# Calculated density and volume per atom of crystals of space group Cmmm that contain oxygen

For 9 crystals of space group Cmmm that contain oxygen, the density and volume per atom were calculated with PET-MAD-S 1.6+D3(BJ) in UPET. The results follow. Mean atomic masses are taken from the formulas, not from the calculations.

| crystal | density (g/cm³) | volume per atom (Å³) | mean atomic mass (u) |
|---|---|---|---|
| Si3SnO8 | 5.24 | 8.74 | 27.58 |
| SiGeO4 | 5.38 | 8.47 | 27.45 |
| TiTeO4 | 5.50 | 12.05 | 39.91 |
| HfTi3O8 | 5.74 | 10.85 | 37.51 |
| ZrTeO4 | 5.83 | 13.42 | 47.14 |
| ZrSnO4 | 6.10 | 12.42 | 45.66 |
| Ge3SnO8 | 6.48 | 9.92 | 38.72 |
| HfSi2SnO8 | 6.71 | 9.92 | 40.11 |
| Hf3SnO8 | 8.76 | 12.35 | 65.18 |

At the two ends of the range in density stand Hf3SnO8, with 8.76 g/cm³, and Si3SnO8, with 5.24 g/cm³. Crystals with a higher mean atomic mass tend to have a higher density as well.

Compare ZrTeO4 and Ge3SnO8. The mean atomic mass is higher for ZrTeO4 (47.14 u) than for Ge3SnO8 (38.72 u), while the density is lower for ZrTeO4 (5.83 g/cm³) than for Ge3SnO8 (6.48 g/cm³). The lower density of ZrTeO4 follows from the room its atoms occupy, 13.42 Å³ per atom against 9.92 Å³ for Ge3SnO8. This outweighs their greater mass, since density is mean atomic mass divided by volume per atom.